Crystals that contain tin: estimated Vickers hardness and volume per atom

This table summarizes estimated Vickers hardness and volume per atom of 7 crystals that contain tin, as computed at the PET-OMat-S level with UPET.

```
crystal     structure  estimated Vickers hardness (GPa)  volume per atom (Å³)
SiGe3Sn6           Pm                               4.0                 30.92
Si3GeSn4           Cm                               4.9                 28.35
SiSn           P6_3mc                               5.3                 27.98
Si5GeSn2         Amm2                               6.3                 24.25
Si4GeSn2C5         Cm                              15.3                 13.76
Si3GeSn2N8         Pm                               9.3                 12.81
Si4SnC5           I-4                              23.4                 11.47
```

In general, estimated Vickers hardness falls as volume per atom rises in this set. For Si4GeSn2C5 and Si3GeSn2N8, the trend is reversed: 13.76 Å³ against 12.81 Å³ in volume per atom, but 15.3 GPa against 9.3 GPa in estimated Vickers hardness, so the estimated Vickers hardness of Si4GeSn2C5 is higher. With 30.92 Å³, the volume per atom of SiGe3Sn6 is the largest in the set. At the other end, Si4SnC5 has 11.47 Å³.